**Computed band gaps, crystals that contain oxygen**

For 14 crystals that contain oxygen, the table shows band gaps. These are results of PBE calculations run in FLEUR MaX-R8.1. Crystal structures were relaxed with r2SCAN before these calculations. The mean atomic mass comes from the formula, not from the calculations.

| crystal | structure | mean atomic mass (u) | band gap (eV) |
|---|---|---|---|
| ZrNb3O8 | Cmmm | 41 | 0.00 |
| Zr3NbO8 | Pmmm | 41 | 0.00 |
| V2O | C222 | 39 | 0.00 |
| MnO | rock salt | 35 | 0.00 |
| KSrNbWO6 | F-43m | 50 | 0.00 |
| ScTi2CuO6 | I-42m | 30 | 0.78 |
| CsAuO | Cmcm | 115 | 1.57 |
| MgZnO2 | Pm | 30 | 1.81 |
| CaTiMoO6 | P312 | 31 | 2.68 |
| La2HfTiO7 | Imma | 56 | 3.10 |
| Sc2O3 | P-3m1 | 28 | 3.45 |
| BaSrHf2O6 | I-42m | 68 | 3.95 |
| Al2O3 | Cmcm | 20 | 4.69 |
| HfSiO4 | I4_1/amd | 45 | 5.49 |

Knowing the mean atomic mass of a crystal in this table says little about its band gap. Among the crystals, the 3 that contain hafnium average 4.18 eV in band gap. The others average 1.36 eV.